Crystals of space group R-3c: mean nearest-neighbour distance and band gap

The table below gives mean nearest-neighbour distance and band gap for 10 crystals of space group R-3c, all calculated with PBE using Quantum ESPRESSO.

| crystal | mean nearest-neighbour distance (Å) | band gap (eV) |
|---|---|---|
| NaNO3 | 1.498 | 3.002 |
| VBO3 | 1.518 | 0.000 |
| FeBO3 | 1.521 | 0.000 |
| AlGaO3 | 1.861 | 2.875 |
| IrF3 | 2.033 | 0.986 |
| ScInO3 | 2.067 | 1.956 |
| Rb3CuO2 | 2.367 | 1.460 |
| LuScS3 | 2.477 | 1.636 |
| CsSrF3 | 2.559 | 6.309 |
| In2Se3 | 2.730 | 0.000 |

- Mean nearest-neighbour distance ranges from 1.498 Å for NaNO3 up to 2.730 Å for In2Se3.
- I looked for a link between mean nearest-neighbour distance and band gap here and did not find a clear one.
- NaNO3 and FeBO3 are close in mean nearest-neighbour distance, at 1.498 Å and 1.521 Å, yet their band gaps are 3.002 eV and 0.000 eV.

Band gaps from PBE usually fall below the measured ones.